Calculated values of maximum atomic spin moment and band gap are reported here for 13 crystals that contain iron. All calculations used LDA+U as implemented in GPAW. Prior to these calculations, all structures had been relaxed with r2SCAN.

<table>
<tr><th>crystal</th><th>structure</th><th>max. spin moment of an atom (μB)</th><th>band gap (eV)</th></tr>
<tr><td>TaFeO4</td><td>P2/c</td><td>4.1</td><td>1.89</td></tr>
<tr><td>Fe2Se3O9</td><td>P6_3/m</td><td>4.1</td><td>1.62</td></tr>
<tr><td>BiFeO3</td><td>R3c</td><td>4.1</td><td>1.48</td></tr>
<tr><td>TaFeO4</td><td>Cmm2</td><td>4.1</td><td>1.41</td></tr>
<tr><td>BiFeO3</td><td>R3m</td><td>4.1</td><td>1.34</td></tr>
<tr><td>TaFeO4</td><td>P2_1/c</td><td>4.1</td><td>1.23</td></tr>
<tr><td>MgFe4NiO8</td><td>R3m</td><td>4.2</td><td>1.20</td></tr>
<tr><td>TaFeO4</td><td>Cmmm</td><td>4.1</td><td>1.18</td></tr>
<tr><td>TaFePb2O6</td><td>Pmm2</td><td>4.2</td><td>0.87</td></tr>
<tr><td>TaFePb2O6</td><td>P4/mmm</td><td>4.2</td><td>0.41</td></tr>
<tr><td>Ba2TaFeO6</td><td>P4/mmm</td><td>4.2</td><td>0.00</td></tr>
<tr><td>FeRuBi2O6</td><td>R3</td><td>4.0</td><td>0.00</td></tr>
<tr><td>Sr2FeBiO6</td><td>P4/mmm</td><td>4.1</td><td>0.00</td></tr>
</table>

Sorting the entries by band gap does not produce any clear trend in maximum atomic spin moment.